We calculated the shear modulus, minimum optical phonon frequency and linear thermal expansion coefficient at 300 K of 12 crystals of three elements at the PET-OMAD-S level with UPET. The values are listed in the table below.

| crystal | shear modulus (GPa) | min. optical phonon at Γ (cm⁻¹) | linear thermal expansion at 300 K (×10⁻⁶/K) |
|---|---|---|---|
| KMgF3 (cubic perovskite) | 46 | 139 | 18.7 |
| LiZnN (half-Heusler) | 92 | 342 | 13.9 |
| NaInO2 (R-3m) | 57 | 143 | 13.9 |
| LiAl2Ru (Heusler) | 56 | 226 | 11.8 |
| NbCu3S4 (P-43m) | 26 | 87 | 11.7 |
| ScNiBi (half-Heusler) | 58 | 175 | 11.3 |
| SrAl2Si2 (P-3m1) | 35 | 116 | 10.9 |
| LuBO3 (R-3c) | 31 | 87 | 10.5 |
| NbPdSi (Pnma) | 80 | 106 | 9.2 |
| InHO2 (Pmn2_1) | 67 | 101 | 7.4 |
| RuWN (P4/nmm) | 133 | 72 | 5.2 |
| In3As2P (I-4m2) | 27 | 49 | 5.1 |

In most cases, a crystal whose minimum optical phonon frequency is higher also has a linear thermal expansion coefficient at 300 K that is larger. A comparison of LiAl2Ru and KMgF3 runs against this tendency. LiAl2Ru has the higher minimum optical phonon frequency of the two (226 cm⁻¹ against 139 cm⁻¹), while its linear thermal expansion coefficient at 300 K (11.8 ×10⁻⁶/K) is smaller than that of KMgF3 (18.7 ×10⁻⁶/K). Another such case involves NbPdSi and NbCu3S4. Here NbPdSi has the higher minimum optical phonon frequency (106 cm⁻¹ versus 87 cm⁻¹), whereas its linear thermal expansion coefficient at 300 K (9.2 ×10⁻⁶/K) is smaller than that of NbCu3S4 (11.7 ×10⁻⁶/K). Across the table, the linear thermal expansion coefficient at 300 K is largest for KMgF3 (18.7 ×10⁻⁶/K) and smallest for In3As2P (5.1 ×10⁻⁶/K).